## Table of energy above the bulk, electron affinity and band gap for sheets that contain lead

Below are 6 sheets that contain lead with their energy above the bulk, electron affinity and band gap. All values were calculated with rVV10 using Quantum ESPRESSO 7.5.

```
crystal              form  energy above the bulk (J/m²)  electron affinity (eV)  band gap (eV)
SnPbO2       single layer                         0.484                    2.51            2.3
PbO              3 layers                         0.494                    2.88            1.5
PbBr2        single layer                         0.238                    4.43            2.7
GePbI2Br2        3 layers                         0.270                    4.48            1.9
PbBi2Te4     single layer                         0.437                    4.56            1.0
PbAs2Te2Se2      2 layers                         0.448                    4.67            0.4
```

The largest electron affinity in the table belongs to PbAs2Te2Se2, at 4.67 eV, and the smallest electron affinity belongs to SnPbO2, at 2.51 eV. The electron affinity and the band gap mostly move in opposite directions, so a larger electron affinity usually means a smaller band gap. Not every pair fits. The electron affinity of PbBr2 is larger than that of SnPbO2 (4.43 eV against 2.51 eV), and still the band gap of PbBr2 is larger (2.7 eV against 2.3 eV).